**Computed band gaps across crystals of space group Pmn2_1**

I run HSE06 calculations in the unnamed code for 9 crystals of space group Pmn2_1, and the table shows the resulting band gaps. The structures come from an earlier relaxation with PBEsol, not with the method used here. I include the mean atomic mass for comparison, but it comes straight from the formula, not from the calculations.

```
crystal	mean atomic mass (u)	band gap (eV)
SrCaH4	22.0	3.90
TiMnO4	27.8	2.93
BaCaH4	30.2	3.23
Li3TaO4	33.2	6.94
MgSnO2	43.8	1.69
HfWO5	63.2	2.14
FeRuTeC	74.1	0.00
FeSbTeC	79.3	0.00
FeIrTeC	96.9	0.00
```

The band gap and the mean atomic mass mostly run against each other. A larger band gap usually comes with a lower mean atomic mass. Compare Li3TaO4 with TiMnO4. The band gap is 6.94 eV for Li3TaO4 and 2.93 eV for TiMnO4. The mean atomic mass is 33.2 u and 27.8 u. So Li3TaO4 has the larger band gap and yet the higher mean atomic mass. Averaged over the crystals that contain iron, 3 in all, the band gap is 0.00 eV. For the rest it is 3.47 eV.

Calculations of this kind cannot show that all of these crystals can be made. Some of them exist only on paper.